# Density and band gap for crystals that contain oxygen

We calculated the density and band gap for 15 crystals that contain oxygen with LDA in ABINIT, and the results are listed below. The mean atomic mass in the table is not a result of the calculations. It follows directly from the chemical formula.

```
crystal           structure  mean atomic mass (u)  density (g/cm³)  band gap (eV)
Sr3CdO4               Pm-3m                  54.9             5.98            0.7
KLiTaNbO6             F-43m                  41.6             5.73            1.9
SrZr2PbO6             Fm-3m                  57.3             6.90            3.0
CaZrO3     cubic perovskite                  35.9             4.44            3.3
SnO2               P4_2/nmc                  50.2             7.53            1.1
Sr3ZnO4               Pm-3m                  49.0             5.51            0.0
BPO4                 P3_121                  17.6             3.15            7.4
Zr2CO                  R-3m                  52.6             7.24            0.0
CaZnSi2O6              C2/c                  25.8             4.04            4.4
BaTi2PbO6              P4mm                  53.6             7.41            1.9
Sr2TeO               P4/mmm                  79.7             4.87            1.4
ZrO2               P4_2/nmc                  41.1             6.33            4.0
YAlO3                  R-3c                  32.8             5.61            5.1
Si3SnO8                Cmmm                  27.6             5.32            3.7
SrMo2PbO8               I-4                  51.2             6.12            2.7
```

Crystals with a larger band gap mostly have a lower mean atomic mass. The trend is not followed by SrZr2PbO6 and Sr3ZnO4. The band gap of SrZr2PbO6 is larger (3.0 eV, against 0.0 eV for Sr3ZnO4), while the mean atomic mass of SrZr2PbO6, at 57.3 u, is higher than the 49.0 u of Sr3ZnO4.